**Crystals that contain cadmium: volume per atom, band gap and density**

The table below lists the volume per atom, band gap and density of 15 crystals that contain cadmium, all calculated with HSE06 in VASP.

| crystal | volume per atom (Å³) | band gap (eV) | density (g/cm³) |
|---|---|---|---|
| MgCdS2 (P-4m2) | 24.030 | 3.16 | 3.47 |
| CdS (P3m1) | 25.546 | 2.13 | 4.70 |
| CdS (P6_3mc) | 25.542 | 2.12 | 4.70 |
| MgCdTe2 (Pmc2_1) | 34.506 | 2.36 | 4.72 |
| MgCdTe2 (P-4m2) | 34.479 | 2.30 | 4.72 |
| AlCdAsSe (R3m) | 25.450 | 1.97 | 4.78 |
| CdAg2I4 (I-42m) | 40.020 | 2.95 | 4.95 |
| MgCd2Te3 (P3m1) | 34.773 | 1.91 | 5.03 |
| MgBeCd2Te4 (P3m1) | 31.608 | 2.07 | 5.05 |
| ZnCdSe2 (R3m) | 25.986 | 1.69 | 5.36 |
| Cd4Te2SeS (Cm) | 31.103 | 1.31 | 5.44 |
| InCdSbSe (R3m) | 32.230 | 0.41 | 5.51 |
| Sr3CdO4 (Pm-3m) | 16.187 | 1.83 | 5.63 |
| Zn5CdO6 (R32) | 12.178 | 2.17 | 6.08 |
| CdTe (rock salt) | 28.010 | 0.00 | 7.11 |

The band gap ranges from 0.00 eV for CdTe to 3.16 eV for MgCdS2. If the crystals are compared in pairs, the one with the larger band gap mostly has the lower density.

The trend does not hold for Zn5CdO6 and MgCd2Te3. With 2.17 eV, Zn5CdO6 has the larger band gap (against 1.91 eV for MgCd2Te3), but its density is higher: 6.08 g/cm³ against 5.03 g/cm³. The mean band gap is 1.34 eV for the 4 crystals that contain selenium and 2.09 eV for all other crystals in the table.